Table of gap between filled and empty levels and outward shift of the neighbours: point defects in crystals that contain selenium

I used VASP 6.6.1 with PBEsol to calculate the gap between filled and empty levels and outward shift of the neighbours of the 13 point defects in crystals that contain selenium in this table.

| crystal | crystal structure | defect | gap between filled and empty levels (eV) | mean outward shift of neighbours (Å) |
|---|---|---|---|---|
| MgZn5Se3S3 | P3m1 | Se vacancy (site 3 of 3), cell of 35 atoms | 1.6 | −0.321 |
| Zn4CdTe4Se | R3m | Te vacancy (site 2 of 4), cell of 29 atoms | 0.8 | −0.418 |
| Zn3TeSeS | P3m1 | Te-on-Se antisite, cell of 24 atoms | 0.4 | 0.118 |
| BiSbTe2Se | – | Te vacancy (next to 1 Bi and 2 Sb), sheet, cell of 19 atoms | 0.4 | −0.083 |
| Pb2SeS | Pmm2 | Se-on-S antisite, cell of 32 atoms | 0.1 | 0.047 |
| CdPb3Se3S | R3m | Pb-on-Cd antisite, cell of 32 atoms | 0.1 | 0.128 |
| Cd3Hg3TeSe5 | P3m1 | Se vacancy (site 3 of 5), cell of 35 atoms | 0.0 | −0.203 |
| Zn2SeS | Cm | Zn vacancy (site 1 of 6), cell of 35 atoms | 0.0 | −0.142 |
| LaCuSeO | P4/nmm | Cu-on-Se antisite, cell of 32 atoms | 0.0 | −0.070 |
| Sn3Te2Se | P-3m1 | Sn vacancy (next to 6 Te), cell of 23 atoms | 0.0 | −0.062 |
| Cu2HgSnSe4 | I-42m | Se-on-Sn antisite, cell of 32 atoms | 0.0 | 0.023 |
| ZnCu2SiSe4 | I-4 | Zn-on-Cu antisite (site 2 of 2), cell of 32 atoms | 0.0 | 0.059 |
| Sr3Te2Se | P-6m2 | Se vacancy, cell of 23 atoms | 0.0 | 0.043 |

The Pb-on-Cd antisite in CdPb3Se3S has the largest outward shift of the neighbours in the table, 0.128 Å, and the Te vacancy in Zn4CdTe4Se has the smallest outward shift of the neighbours, −0.418 Å. Set side by side, the outward shifts of the neighbours and gaps between filled and empty levels of these crystals show no clear pattern.